Listed below are 6 films that contain potassium and their ionisation energy and minimum direct gap, each computed in CP2K with PBE. All structures were relaxed beforehand with r2SCAN, and these geometries were kept for the present calculations.

| crystal | crystal structure | film | ionisation energy (eV) | minimum direct gap (eV) |
|---|---|---|---|---|
| KMgBi(100) | P4/nmm | 12.2 Å | 3.53 | 0.4 |
| KYS2(11-20) | R-3m | 6.1 Å | 4.27 | 1.8 |
| KSrCO3F(11-20) | P-6m2 | 10.5 Å | 5.37 | 3.6 |
| KCSN(010) | Pbcm | 16.4 Å | 5.93 | 4.2 |
| K2TiF6(10-10) | P-3m1 | 19.8 Å | 7.33 | 4.9 |
| K2SiF6(110) | Fm-3m | 11.4 Å | 8.34 | 6.9 |

The minimum direct gaps range from 0.4 eV for KMgBi(100) to 6.9 eV for K2SiF6(110). When sorted by minimum direct gap, the crystals appear in exactly the same order as when sorted by ionisation energy. A mean minimum direct gap of 5.1 eV is obtained for the 3 crystals that contain fluorine, compared with 2.1 eV for the others.